What follows is a table of maximum gap near the Fermi level and defect formation energy for 11 point defects in crystals that contain tellurium, computed with rVV10 in VASP.

| crystal | crystal structure | defect | max. gap near the Fermi level (eV) | defect formation energy (eV) |
|---|---|---|---|---|
| ThTe2I2 | C2/m | Th vacancy, cell of 29 atoms | 0.60 | 5.9 |
| WMo3Te8 | Imm2 | Te vacancy (site 4 of 4), cell of 23 atoms | 0.22 | 2.7 |
| W2TeSe3 | P-3m1 | Te interstitial, cell of 37 atoms | 0.45 | 2.4 |
| Sc2Ge2Te5 | P-3m1 | H interstitial, cell of 37 atoms | 0.48 | 2.1 |
| GeBi2Sb2Te7 | P3m1 | Sb vacancy (site 1 of 2), cell of 35 atoms | 0.38 | 2.0 |
| GeBi2Te4 | R-3m | Ge interstitial, cell of 29 atoms | 0.46 | 1.8 |
| WTeSe | Cm | Cu interstitial, cell of 25 atoms | 0.23 | 1.8 |
| Ge4SnTe4S | Cm | Ge vacancy (site 3 of 4), cell of 29 atoms | 0.84 | 1.0 |
| GeSb2Te2Se2 | R3m | H interstitial, cell of 29 atoms | 0.26 | 0.8 |
| Ge3SnTeSe3 | Pm | Sn-on-Ge antisite (site 2 of 3), cell of 32 atoms | 0.29 | −0.3 |
| Mo2Te3Se | P3m1 | Se-on-Te antisite (site 1 of 3), cell of 24 atoms | 0.51 | −0.6 |

- The defect formation energy is highest for the Th vacancy in ThTe2I2 (5.9 eV) and lowest for the Se-on-Te antisite in Mo2Te3Se (−0.6 eV).
- In this table the defect formation energy and the maximum gap near the Fermi level show no clear relation to each other.
- If you separate out the 5 crystals that contain selenium, their mean defect formation energy is 0.8 eV, compared with 2.6 eV for the rest.